# Calculated lattice parameter a and density of crystals with the fcc structure

We calculated the lattice parameter a and density of 11 crystals with the fcc structure with PBE in VASP. The table collects the results.

```
crystal  a (Å)  density (g/cm³)
Pd       3.940            11.56
Pm       5.255             6.64
Y        5.056             4.56
Br       4.718             5.04
Ru       3.811            12.14
B        2.865             3.05
Sm       5.345             6.54
Nb       4.215             8.24
Eu       5.458             6.16
H        2.282             0.56
Cr       3.619             7.29
```

Of all entries, Eu has the largest lattice parameter a and H the smallest lattice parameter a, with 5.458 Å and 2.282 Å. The data show no clear connection between the density and the lattice parameter a.